### Fermi velocity, density of states near the Fermi level and density of crystals that contain titanium

Calculated Fermi velocity, density of states near the Fermi level and density for 12 crystals that contain titanium. Method: PBE. Code: Quantum ESPRESSO 7.5. Mean atomic mass here is a formula value, not an output of the runs.

```
crystal           mean Fermi velocity (×10⁵ m/s)  DOS within 0.2 eV of the Fermi level (states/eV per atom)  mean atomic mass (u)  density (g/cm³)
TiBeB (P-6m2)                              4.788                                                       0.40                    23            3.838
TiNbSiGe (Pmmm)                            4.599                                                       0.61                    60            6.269
Ti2CN (P-6m2)                              4.388                                                       0.37                    30            4.341
TiNbMo2 (Imm2)                             4.146                                                       0.88                    83            8.415
TiNbRuMo (F-43m)                           3.951                                                       0.78                    84            8.912
ZrTiGe2 (P-6m2)                            3.716                                                       0.23                    71            6.183
TiAl2Cu (Imm2)                             3.286                                                       0.88                    41            4.549
NaTiO2 (R-3m)                              2.905                                                       0.53                    26            3.955
TiNiRuW (P4mm)                             2.724                                                       0.94                    98           11.351
Ti2AlCu (P3m1)                             2.578                                                       0.60                    47            4.937
TiAg (WC type)                             2.546                                                       1.40                    78            7.474
TiVMnCo (P4mm)                             2.248                                                       0.86                    53            7.051
```

Density runs from 3.838 g/cm³ for TiBeB up to 11.351 g/cm³ for TiNiRuW. Most crystals here follow one pattern. The higher the mean atomic mass, the higher the density. A few break it. One case that does not fit: ZrTiGe2 against TiVMnCo. The mean atomic mass of ZrTiGe2 is higher (71 u against 53 u). Its density is lower (6.183 g/cm³ against 7.051 g/cm³). ZrTiGe2 is the less dense one. Its atoms are heavier than those of TiVMnCo. But its volume per atom is 19.1 Å³, against 12.5 Å³. Since density is mass over volume per atom, the extra room decides it.